For 15 crystals that contain sulfur, the minimum direct gap and mean nearest-neighbour distance were calculated with r2SCAN using the unnamed plane-wave code, and the results are collected in the following table.

```
crystal,minimum direct gap (eV),mean nearest-neighbour distance (Å)
Cu2GeS3 (Cc),0.4,2.2468
CuAu2PS4 (I-4),0.8,2.2180
Pb4Se3S (P-6m2),1.5,2.9641
KMg2InS4 (I-42m),2.9,2.5375
ZnCuAgGeS4 (I-4),0.7,2.3036
CdCu2SiS4 (Pmn2_1),1.4,2.2306
Zn2HgSeS2 (Cm),1.2,2.3864
Hf3SnS8 (P2),0.8,2.5153
Zr4HfS10 (R-3m),0.4,2.5622
Mg2Zn4Te3S3 (Cm),1.2,2.4485
CdHgS2 (Pna2_1),0.7,2.5478
ZnIn2S4 (spinel),2.0,2.4465
Cd4SeS3 (Pmm2),1.3,2.5582
MgAg2GeSe2S2 (Fmm2),0.8,2.3792
Cd4Hg2SeS5 (P3m1),0.6,2.5594
```

The crystals KMg2InS4 and Hf3SnS8 have nearly the same mean nearest-neighbour distance (2.5375 Å and 2.5153 Å), but clearly different values of minimum direct gap (2.9 eV and 0.8 eV). Sorting the crystals by mean nearest-neighbour distance reveals no consistent pattern in their minimum direct gap. The 3 crystals that contain magnesium have a mean minimum direct gap of 1.6 eV, compared with 1.0 eV for the others.